**Ionisation energy, electron affinity and band gap across films with (10-10) faces**

The numbers below are calculated, not measured: ionisation energy, electron affinity and band gap for 16 films with (10-10) faces, obtained with HSE06 in VASP 6.6.1. Before these calculations, the structures had been relaxed with a different method, PBE.

```json
[
  {"crystal": "Hg2SeS(10-10)", "crystal structure": "P6_3mc", "film": "11.3 Å", "ionisation energy (eV)": 5.934, "electron affinity (eV)": 5.014, "band gap (eV)": 0.92},
  {"crystal": "InN(10-10)", "crystal structure": "wurtzite", "film": "15.5 Å", "ionisation energy (eV)": 5.726, "electron affinity (eV)": 4.945, "band gap (eV)": 0.78},
  {"crystal": "Pb4SeS3(10-10)", "crystal structure": "R-3m", "film": "6.2 Å", "ionisation energy (eV)": 4.997, "electron affinity (eV)": 4.176, "band gap (eV)": 0.82},
  {"crystal": "CdS(10-10)", "crystal structure": "P6_3mc", "film": "7.3 Å", "ionisation energy (eV)": 6.433, "electron affinity (eV)": 4.087, "band gap (eV)": 2.35},
  {"crystal": "PbSnS2(10-10)", "crystal structure": "R-3m", "film": "7.3 Å", "ionisation energy (eV)": 5.395, "electron affinity (eV)": 4.070, "band gap (eV)": 1.32},
  {"crystal": "LaCuO2(10-10)", "crystal structure": "R-3m", "film": "6.7 Å", "ionisation energy (eV)": 5.107, "electron affinity (eV)": 3.798, "band gap (eV)": 1.31},
  {"crystal": "Si5SnC6(10-10)", "crystal structure": "P31m", "film": "14.3 Å", "ionisation energy (eV)": 6.393, "electron affinity (eV)": 3.789, "band gap (eV)": 2.60},
  {"crystal": "GaSb(10-10)", "crystal structure": "wurtzite", "film": "15.2 Å", "ionisation energy (eV)": 4.820, "electron affinity (eV)": 3.781, "band gap (eV)": 1.04},
  {"crystal": "AlP(10-10)", "crystal structure": "wurtzite", "film": "6.7 Å", "ionisation energy (eV)": 6.236, "electron affinity (eV)": 3.651, "band gap (eV)": 2.59},
  {"crystal": "NaS(10-10)", "crystal structure": "P-62m", "film": "17.7 Å", "ionisation energy (eV)": 4.425, "electron affinity (eV)": 2.923, "band gap (eV)": 1.50},
  {"crystal": "AlN(10-10)", "crystal structure": "wurtzite", "film": "8.1 Å", "ionisation energy (eV)": 6.436, "electron affinity (eV)": 2.736, "band gap (eV)": 3.70},
  {"crystal": "HfSiO4(10-10)", "crystal structure": "P6_3mc", "film": "5.1 Å", "ionisation energy (eV)": 8.773, "electron affinity (eV)": 2.705, "band gap (eV)": 6.07},
  {"crystal": "LiI(10-10)", "crystal structure": "wurtzite", "film": "4.0 Å", "ionisation energy (eV)": 7.356, "electron affinity (eV)": 1.652, "band gap (eV)": 5.70},
  {"crystal": "Rb2SnF6(10-10)", "crystal structure": "P-3m1", "film": "10.7 Å", "ionisation energy (eV)": 9.143, "electron affinity (eV)": 1.572, "band gap (eV)": 7.57},
  {"crystal": "SiC(10-10)", "crystal structure": "P6_3mc", "film": "5.4 Å, H-capped", "ionisation energy (eV)": 5.750, "electron affinity (eV)": 1.533, "band gap (eV)": 4.22},
  {"crystal": "LiCl(10-10)", "crystal structure": "wurtzite", "film": "10.2 Å", "ionisation energy (eV)": 8.498, "electron affinity (eV)": 1.444, "band gap (eV)": 7.05}
]
```

Of all the entries, NaS(10-10) has the lowest ionisation energy (4.425 eV), while Rb2SnF6(10-10) has the highest (9.143 eV). Band gap and ionisation energy broadly move in the same direction in this set: a larger band gap tends to come with a higher ionisation energy. For NaS(10-10) and InN(10-10), the band gap is 1.50 eV and 0.78 eV, and the ionisation energy is 4.425 eV and 5.726 eV. Here the crystal with the larger band gap has the lower ionisation energy, against the tendency. The mean ionisation energy is 5.437 eV for the 5 crystals that contain sulfur and 6.749 eV for all the others.